For each of 10 films with (10-11) faces, we calculated the band gap and ionisation energy with PBEsol, using GPAW.

```
crystal	crystal structure	film	band gap (eV)	ionisation energy (eV)
SrZn2Sb2(10-11)	P-3m1	6.9 Å	0.507	4.3
Si(10-11)	R-3	10.4 Å, H-capped	0.378	4.3
CaCd2Sb2(10-11)	P-3m1	14.2 Å	0.430	4.4
Ge(10-11)	P6_3/mmc	7.7 Å, H-capped	0.913	4.5
Sc2O3(10-11)	R-3c	4.4 Å	3.022	5.0
B6As(10-11)	R-3m	9.7 Å	0.168	5.5
TiZnO3(10-11)	R-3	8.4 Å	2.758	6.7
GeO2(10-11)	P3_121	10.3 Å	0.830	7.6
TiO2(10-11)	P6_222	7.8 Å	3.435	7.9
Al2O3(10-11)	R-3c	5.9 Å	4.985	8.2
```

On the whole, the higher the ionisation energy, the larger the band gap. The trend has exceptions. B6As(10-11) has a higher ionisation energy than SrZn2Sb2(10-11) (5.5 eV against 4.3 eV), yet its band gap, 0.168 eV, is smaller than that of SrZn2Sb2(10-11), 0.507 eV. For the other crystals the mean ionisation energy is 4.6 eV, whereas the 5 crystals that contain oxygen average 7.1 eV.